# Computed values of volume per atom and density for crystals of two elements

For this report, the volume per atom and density of 16 crystals of two elements were calculated with vdW-DF-cx using VASP, and the results are collected in the following table.

```
crystal    structure  volume per atom (Å³)  density (g/cm³)
TaN        NiAs type                  10.7            15.13
InPd       rock salt                  19.8             9.30
HgTe     zinc blende                  35.1             7.77
TiSe       NiAs type                  16.7             6.32
ZrS        rock salt                  17.4             5.87
TaF3       ReO3 type                  17.1             5.76
BeTe     zinc blende                  22.5             5.04
TiC          WC type                  10.6             4.69
SmS      zinc blende                  32.4             4.67
GaP         wurtzite                  20.2             4.13
GaF      zinc blende                  21.8             3.38
AlP        CsCl type                  15.0             3.21
ScF3       ReO3 type                  16.5             2.56
SiO2          P6_422                  13.9             2.40
SrMg2       P6_3/mmc                  32.2             2.34
MgS         wurtzite                  22.7             2.06
```

Knowing the density of a crystal in this table does not give a clear indication of its volume per atom. In general, density equals the mean atomic mass over the volume per atom. Using u for the mass and Å³ for the volume, the quotient has to be multiplied by 1.6605 to give g/cm³. Although the density of TiC (4.69 g/cm³) is almost equal to that of SmS (4.67 g/cm³), the two crystals differ clearly in volume per atom, with 10.6 Å³ and 32.4 Å³.